For 15 crystals of space group Pm that contain carbon, the lattice parameter b and lattice parameter a were calculated with PBE, using CP2K 2026.2. The results are given in the table below. The mean atomic mass in the table is not a result of the calculations. It follows directly from the formula.

| crystal | b (Å) | mean atomic mass (u) | a (Å) |
|---|---|---|---|
| HfTa2W3C6 | 3.1354 | 97.0 | 5.43 |
| HfTa2W2MoC6 | 3.1372 | 89.7 | 5.44 |
| HfTa2WMo2C6 | 3.1393 | 82.3 | 5.45 |
| Hf4Nb2C3N3 | 3.2197 | 81.5 | 5.59 |
| ScRh6C2S2 | 3.2742 | 68.2 | 6.92 |
| Zr2Hf2Nb2C3N3 | 3.2382 | 66.9 | 5.63 |
| Zr3HfNb2C3N3 | 3.2459 | 59.7 | 5.64 |
| Zr4Nb2C3N3 | 3.2558 | 52.4 | 5.66 |
| Ti4Ru2C3N3 | 3.0846 | 39.3 | 5.35 |
| Si3GeSnC3 | 3.2343 | 39.0 | 5.35 |
| Ti4NbRuC3N3 | 3.0642 | 38.6 | 5.25 |
| Ti4Nb2C3N3 | 3.0675 | 37.9 | 5.33 |
| Si2GeC | 3.4428 | 35.2 | 6.24 |
| Si8GeC7 | 3.1402 | 23.8 | 5.57 |
| Si5C3 | 3.1822 | 22.1 | 5.75 |

In most cases, a larger lattice parameter a goes together with a larger lattice parameter b. Compare HfTa2WMo2C6 and Si3GeSnC3: the lattice parameter a is larger for HfTa2WMo2C6 (5.45 Å as opposed to 5.35 Å), yet the lattice parameter b of HfTa2WMo2C6 is smaller, at 3.1393 Å against 3.2343 Å.